Using Quantum ESPRESSO 7.5 with PBEsol, band gap, density of states near the Fermi level and density were computed for 11 crystals that contain oxygen, and these values make up the table below.

| crystal | band gap (eV) | DOS within 0.2 eV of the Fermi level (states/eV per atom) | density (g/cm³) |
|---|---|---|---|
| Sr2ScRuO6 (C2/m) | 0.000 | 0.23 | 5.556 |
| TiFe3O6 (R3) | 0.000 | 0.52 | 5.364 |
| BaCoO3 (P6_3/mmc) | 0.000 | 0.46 | 6.321 |
| KSrNbBiO6 (F-43m) | 0.000 | 0.18 | 6.031 |
| InCuH2O2 (C2) | 0.000 | 0.04 | 5.221 |
| V2FeO6 (C2/m) | 0.000 | 0.48 | 3.713 |
| TiTaGe2O6 (Fm-3m) | 0.000 | 0.43 | 6.511 |
| GaCuO2 (P3m1) | 0.000 | 0.41 | 5.789 |
| AlCuO2 (R3m) | 0.000 | 0.37 | 4.632 |
| InWO2 (R-3m) | 0.000 | 0.39 | 10.464 |
| TiWO4 (I-4m2) | 0.000 | 0.30 | 7.570 |

Of all entries, InWO2 shows the highest density (10.464 g/cm³), while V2FeO6 shows the lowest (3.713 g/cm³). Plotted against each other, density of states near the Fermi level and density would show no clear trend in this table.